The table below collects the distance to the site's neighbours, change in volume per atom and density of states near the Fermi level of 6 point defects in crystals that contain phosphorus, all of them calculated with PBE in GPAW.

| crystal | crystal structure | defect | mean distance to neighbours (Å) | change in volume (%) | DOS within 0.4 eV of the Fermi level (states/eV per atom) |
|---|---|---|---|---|---|
| Fe2P | P4/nmm | 12.5% Mn | 2.237 | 0.732 | 1.0 |
| ScAl2P3 | P-6m2 | C-doped, cell of 24 atoms | 2.250 | −3.600 | 0.3 |
| NbP | WC type | 25% Cr, +1.5% biaxial strain in the (0001) plane | 2.478 | −3.362 | 0.4 |
| Nb4AsP3 | C2 | 25% Hf | 2.623 | 3.462 | 0.5 |
| Sc2PCl3 | P4/mmm | Se-doped, cell of 24 atoms | 2.741 | 1.075 | 0.2 |
| Sc2PBr3 | P4/mmm | Se-doped, cell of 24 atoms | 2.848 | 1.131 | 0.3 |

The change in volume per atom broadly follows the distance to the site's neighbours, so that crystals whose distance to the site's neighbours is larger tend to have a change in volume per atom that is larger too. Compare C-doped ScAl2P3 and Fe2P with 12.5% Mn. Although the distance to the site's neighbours of C-doped ScAl2P3 is larger (2.250 Å against 2.237 Å), its change in volume per atom (−3.600 %) is smaller than the 0.732 % of Fe2P with 12.5% Mn. Of the crystals listed, Se-doped Sc2PBr3 has the largest distance to the site's neighbours, 2.848 Å, and Fe2P with 12.5% Mn the smallest, at 2.237 Å. Fe2P with 12.5% Mn, with a distance to the site's neighbours of 2.237 Å, and C-doped ScAl2P3, with 2.250 Å, are hardly to be told apart by this measure, but their changes in volume per atom, 0.732 % and −3.600 %, are clearly different.